This table covers 7 crystals that contain niobium. Listed are net spin moments per atom, calculated at the TPSS level with VASP 6.6.1. All structures had been relaxed with PBEsol before these calculations. Mean atomic mass comes directly from the chemical formula, not from the calculations.

| crystal | structure | net moment per atom (μB) | mean atomic mass (u) |
|---|---|---|---|
| NbFe2 | P6_3/mmc | 0.673 | 68.20 |
| TiNbCrN3 | P3m1 | 0.382 | 39.13 |
| TaNb4VN6 | P4/mmm | 0.092 | 57.30 |
| Nb2CrFe | P4/mmm | 0.088 | 73.41 |
| HfTi2NbO8 | Cmmm | 0.080 | 41.26 |
| HfTi2NbO8 | C222 | 0.065 | 41.26 |
| NbCrCN | P4/mmm | 0.000 | 42.73 |

No clear link between mean atomic mass and net spin moment per atom appears in these data. NbFe2 has the largest net spin moment per atom, 0.673 μB, and NbCrCN the smallest, 0.000 μB.